We calculated the density and volume per atom of 8 crystals that contain zirconium. The method was PBE, and the program was the unnamed code. The mean atomic mass in the table comes from the formula alone. No calculation was needed for it.

\begin{tabular}{lrrrr}
\hline
crystal & structure & density (g/cm³) & mean atomic mass (u) & volume per atom (Å³) \\
\hline
BaZrO2 & R-3m & 4.79 & 65.14 & 22.57 \\
ZrC & P4/mmm & 6.88 & 51.62 & 12.47 \\
Zr3TiN4 & Pm-3m & 6.76 & 47.20 & 11.60 \\
ZrCl5 & P6/mmm & 3.43 & 44.75 & 21.69 \\
Zr2C3 & P-3m1 & 6.25 & 43.70 & 11.61 \\
Zr3B5 & Pm-3m & 4.92 & 40.97 & 13.84 \\
ZrTi3N4 & P4/mmm & 5.84 & 36.36 & 10.34 \\
Mg3ZrN & P6mm & 1.93 & 35.63 & 30.71 \\
\hline
\end{tabular}

Crystals with a larger volume per atom tend to have a lower density. The trend is not strict. Compare ZrC with ZrTi3N4. The volume per atom is 12.47 Å³ for ZrC and 10.34 Å³ for ZrTi3N4. The density, however, is 6.88 g/cm³ for ZrC and 5.84 g/cm³ for ZrTi3N4, so that of ZrC is higher. Density is mean atomic mass divided by volume per atom. For ZrC, the volume per atom is larger than for ZrTi3N4. The mean atomic mass, however, is 51.62 u compared with 36.36 u. This is why ZrC has the higher density. Of all crystals listed, Mg3ZrN has the largest volume per atom (30.71 Å³). ZrTi3N4 has the smallest volume per atom (10.34 Å³).